This table lists the outward shift of the neighbours, defect formation energy, gap between filled and empty levels and maximum shift of a host atom of 8 oxygen vacancies. All values were calculated with PBEsol in VASP 6.6.1.

| crystal | crystal structure | defect | mean outward shift of neighbours (Å) | defect formation energy (eV) | gap between filled and empty levels (eV) | max. shift of a host atom (Å) |
|---|---|---|---|---|---|---|
| NaRhO2 | R-3m | O vacancy, cell of 27 atoms | −0.082 | 3.03 | 1.037 | 0.09 |
| SiGe2SnO8 | P2 | O vacancy (site 3 of 4), cell of 23 atoms | −0.105 | 3.61 | 1.820 | 0.46 |
| SrSb2O6 | P-31m | O vacancy, cell of 26 atoms | −0.062 | 3.77 | 1.643 | 0.17 |
| SnSiO4 | Cmmm | O vacancy (3-fold site), cell of 23 atoms | 0.122 | 3.86 | 2.246 | 0.24 |
| SiGe3O8 | P2 | O vacancy (site 3 of 4), cell of 23 atoms | −0.064 | 4.68 | 2.208 | 0.46 |
| SiO2 | Ima2 | O vacancy (site 1 of 3), cell of 35 atoms | −0.316 | 5.22 | 5.426 | 0.54 |
| ZrHf2TiO8 | I-42m | O vacancy (3-fold site), cell of 23 atoms | −0.028 | 6.03 | 0.484 | 0.24 |
| La2SeO2 | P-3m1 | O vacancy, cell of 29 atoms | 0.107 | 6.36 | 0.306 | 0.11 |

For the O vacancy in SiO2 the maximum shift of a host atom is 0.54 Å. No crystal in the table goes above that. For the O vacancy in NaRhO2 it is 0.09 Å, and none goes below. The gap between filled and empty levels and the maximum shift of a host atom tend to rise together in this table. A crystal with a larger gap between filled and empty levels will most often have a larger maximum shift of a host atom. A few may break the pattern. The trend does not hold for every pair. Compare the O vacancy in SnSiO4 with the O vacancy in SiGe2SnO8. The gap between filled and empty levels of the O vacancy in SnSiO4 is 2.246 eV, that of the O vacancy in SiGe2SnO8 is 1.820 eV. But the maximum shift of a host atom of the O vacancy in SnSiO4 is smaller, at 0.24 Å against 0.46 Å. A similar gap between filled and empty levels does not mean a similar maximum shift of a host atom. The O vacancy in SnSiO4 and the O vacancy in SiGe3O8 show this. The gap between filled and empty levels is 2.246 eV against 2.208 eV, but the maximum shift of a host atom is 0.24 Å against 0.46 Å. The mean maximum shift of a host atom is 0.43 Å for the 4 crystals that contain silicon. It is 0.15 Å for the others in the table. We treat neutral defects only. Their energies assume the atoms come from, or go to, the pure elements.